A table of Fermi velocities for crystals that contain tantalum

For 15 crystals that contain tantalum, the table gives the Fermi velocities, as calculated with rSCAN in VASP 6.6.1. Before these calculations, each structure was relaxed with PBEsol. Unlike the other columns, the mean atomic mass needs no calculation. The formula gives it.

| crystal | structure | mean atomic mass (u) | mean Fermi velocity (×10⁵ m/s) |
|---|---|---|---|
| TaW2Mo | P2/m | 161.15 | 7.85 |
| TaNbC2 | R-3m | 74.47 | 7.77 |
| TaWC2 | R-3m | 97.20 | 7.60 |
| TaWCN | P4/mmm | 97.70 | 6.71 |
| TaNbC2 | P-6m2 | 74.47 | 6.24 |
| TaMoC2 | R-3m | 75.23 | 6.07 |
| TaNbCN | P3m1 | 74.97 | 4.67 |
| TaVH | Cm | 77.63 | 4.58 |
| TaSiC2 | Pmm2 | 58.26 | 4.20 |
| ZrTaZnPt | P4mm | 133.16 | 4.18 |
| ZrTaZnIr | P4mm | 132.44 | 3.71 |
| TaSiC2 | P3m1 | 58.26 | 3.38 |
| TaNbN2 | P3m1 | 75.47 | 3.37 |
| TaCo | WC type | 119.94 | 3.23 |
| TaNbP2 | P3m1 | 83.95 | 2.22 |

For TaW2Mo the Fermi velocity is 7.85 ×10⁵ m/s. No crystal in the table goes above that. For TaNbP2 it is 2.22 ×10⁵ m/s, and none goes below. Look at the Fermi velocity and mean atomic mass columns side by side. No clear trend appears in this set. TaW2Mo and TaNbC2 (R-3m) have nearly equal Fermi velocity, 7.85 ×10⁵ m/s and 7.77 ×10⁵ m/s. Yet for TaW2Mo the mean atomic mass is 161.15 u, and for TaNbC2 (R-3m) it is 74.47 u.